Results for crystals of three elements: band gaps

Listed below are the band gaps of 6 crystals of three elements, as calculated with LDA using Quantum ESPRESSO 7.5. The geometries were not relaxed in these calculations but had been optimized earlier with PBE+D3(BJ). The column for the mean atomic mass contains no calculated results, since this quantity is determined by the formula.

```
crystal          mean atomic mass (u)  band gap (eV)
La2GeI2 (C2/m)                  120.8           0.27
BiTeCl (P6_3mc)                 124.0           1.06
HfSiSe (P4/nmm)                  95.2           0.00
W2SeS3 (P-3m1)                   90.5           0.62
HfNCl (Pmmn)                     76.0           2.13
ZrWSe4 (P-6m2)                   98.5           0.00
```

A mean band gap of 0.21 eV is obtained for the 3 crystals that contain selenium, compared with 1.15 eV for the rest. No clear relation between the band gap and the mean atomic mass is apparent in this table.